**Calculated band gaps for crystals of three elements**

This entry gives band gaps for 11 crystals of three elements. The values come from LDA calculations in Quantum ESPRESSO. Geometries were not relaxed here. They were taken from a relaxation with r2SCAN+rVV10. The column for mean atomic mass is not computed. It is taken from the chemical formula.

| crystal | structure | mean atomic mass (u) | band gap (eV) |
|---|---|---|---|
| B3PN2 | Cmcm | 15 | 0.619 |
| ScBN2 | P-62m | 21 | 0.000 |
| InBN2 | P-62m | 38 | 0.940 |
| Sn2OF2 | C2/m | 58 | 2.267 |
| MgSn5O6 | P4mm | 59 | 0.505 |
| WMo3S8 | Imm2 | 61 | 0.861 |
| Ge4Se3S | Cc | 70 | 0.837 |
| W2MoS6 | P3m1 | 73 | 0.866 |
| NbTeSe | P6_3mc | 100 | 0.000 |
| W3Te5S | Cm | 136 | 0.800 |
| W3Te5Se | Cm | 141 | 0.875 |

In this table, band gap and mean atomic mass show no clear relation. The band gap is almost equal for W2MoS6 (0.866 eV) and W3Te5Se (0.875 eV). The mean atomic mass is not: 73 u against 141 u.